## Films that contain oxygen compared by density of states near the Fermi level and work function

Calculations with BLYP, run in SIESTA, provide the density of states near the Fermi level and work function of the 6 films that contain oxygen in the table below. r2SCAN provides the relaxed crystal structures that these calculations start from.

```
crystal        crystal structure   film  DOS within 0.2 eV of the Fermi level (states/eV per atom)  work function (eV)
Sr2AlO4(100)              I4/mmm  9.4 Å                                                       0.93                4.43
Sr2Cu3O5(100)               Cmmm  7.8 Å                                                       0.77                3.83
Rh2WO6(001)             P4_2/mnm  9.0 Å                                                       0.48                4.08
TiNbO4(100)                I-4m2  3.9 Å                                                       0.46                3.67
MoGeO2(11-20)               R-3m  5.6 Å                                                       0.29                3.85
Nb4O5(001)              P4_2/nmc  7.2 Å                                                       0.28                3.51
```

The density of states near the Fermi level and the work function tend to rise together: a higher density of states near the Fermi level usually comes with a larger work function. Sr2Cu3O5(100) runs against this tendency: its density of states near the Fermi level is higher than that of Rh2WO6(001) (0.77 states/eV per atom against 0.48 states/eV per atom), yet its work function is smaller (3.83 eV against 4.08 eV).